### Minimum direct gaps of crystals that contain sulfur

The minimum direct gaps shown here were obtained from WC calculations in PySCF 2.15.1 for 7 crystals that contain sulfur. For the geometry, structures that had previously been relaxed with PBE were used. The mean atomic mass in the table was not a result of the calculations but followed directly from the formula of each crystal.

\begin{tabular}{lrrr}
\hline
crystal & structure & minimum direct gap (eV) & mean atomic mass (u) \\
\hline
Ge4SnTe4S & Cm & 0.361 & 95.17 \\
Ge2TeS & Cm & 0.656 & 76.23 \\
BaAg2SnS4 & I222 & 0.886 & 75.00 \\
ZnCdSeS & Pmm2 & 0.707 & 72.21 \\
CsNaS & P4/nmm & 2.388 & 62.65 \\
CaS & rock salt & 3.200 & 36.07 \\
Li2S & antifluorite & 4.040 & 15.31 \\
\hline
\end{tabular}

Of all the crystals in the table, Li2S had the largest minimum direct gap (4.040 eV), and Ge4SnTe4S had the smallest minimum direct gap (0.361 eV). Crystals with a larger minimum direct gap tended to have a lower mean atomic mass. This did not hold for BaAg2SnS4 and ZnCdSeS. The minimum direct gap of BaAg2SnS4 was larger, 0.886 eV against 0.707 eV, yet its mean atomic mass was higher, 75.00 u against 72.21 u.

Whether each of these crystals can be made was not shown by these calculations, and a few of them exist only on paper.